## Density and band gap of crystals that contain barium

The workflow computed density and band gap for 10 crystals that contain barium. It used PBE as the method and SIESTA 5.4.2 as the program. The results are collected in the following table.

| crystal | density (g/cm³) | band gap (eV) |
|---|---|---|
| Ba2Au3Bi3O8 (R32) | 9.57 | 0.0 |
| BaReO3 (P6_3/mmc) | 7.95 | 0.0 |
| BaLaAu10 (Pmmm) | 13.99 | 0.0 |
| BaSrPt10 (P6/mmm) | 15.46 | 0.0 |
| Ba3SrIn4O10 (P1) | 5.94 | 1.0 |
| BaSr2Ti3O9 (P4/mmm) | 5.33 | 1.8 |
| BaTi2PbO6 (P4/mmm) | 6.95 | 1.8 |
| BaTe (rock salt) | 5.00 | 2.2 |
| Ba2ZrTiO6 (Fm-3m) | 6.04 | 2.3 |
| BaCl2 (Pnma) | 3.79 | 5.4 |

The data show an inverse tendency. A higher density generally comes with a smaller band gap. Ba2ZrTiO6 and BaSr2Ti3O9 are an example of an exception. Although the density of Ba2ZrTiO6 is higher, at 6.04 g/cm³ against 5.33 g/cm³, its band gap is larger, at 2.3 eV against 1.8 eV. The density ranges from 3.79 g/cm³ for BaCl2 to 15.46 g/cm³ for BaSrPt10. Calculations of this kind do not establish that a crystal can be made. Some of the crystals here exist only on paper.